**Mean nearest-neighbour distance, maximum atomic spin moment and band gap of crystals that contain strontium**

The values of mean nearest-neighbour distance, maximum atomic spin moment and band gap shown here for 6 crystals that contain strontium were obtained from calculations with PBEsol, run in GPAW. The mean atomic mass is not a result of the calculations, but follows directly from the chemical formula.

```
crystal	structure	mean atomic mass (u)	mean nearest-neighbour distance (Å)	max. spin moment of an atom (μB)	band gap (eV)
SrNi2O3	Cmmm	42.2	1.9779	0.316	0.0
SrCaRu2O6	Imm2	42.6	2.0495	1.218	0.0
Sr2FeSnO6	P4/mmm	44.6	2.0784	2.849	0.0
Sr2FePbO6	I4/m	53.4	2.0607	2.694	0.0
Sr2RuBiO6	Fm-3m	58.1	2.1684	1.986	0.0
SrMn2Sb2	P-3m1	88.2	2.7294	2.994	0.0
```

On the whole, mean atomic mass and mean nearest-neighbour distance rise together in this table: where the mean atomic mass is higher, the mean nearest-neighbour distance is mostly larger too. The tendency does not hold for Sr2FePbO6 and Sr2FeSnO6. Although the mean atomic mass of Sr2FePbO6 is higher (53.4 u compared with 44.6 u), its mean nearest-neighbour distance of 2.0607 Å is smaller than the 2.0784 Å of Sr2FeSnO6. Of all the entries, SrMn2Sb2 reaches the largest mean nearest-neighbour distance and SrNi2O3 the smallest, with 2.7294 Å and 1.9779 Å respectively.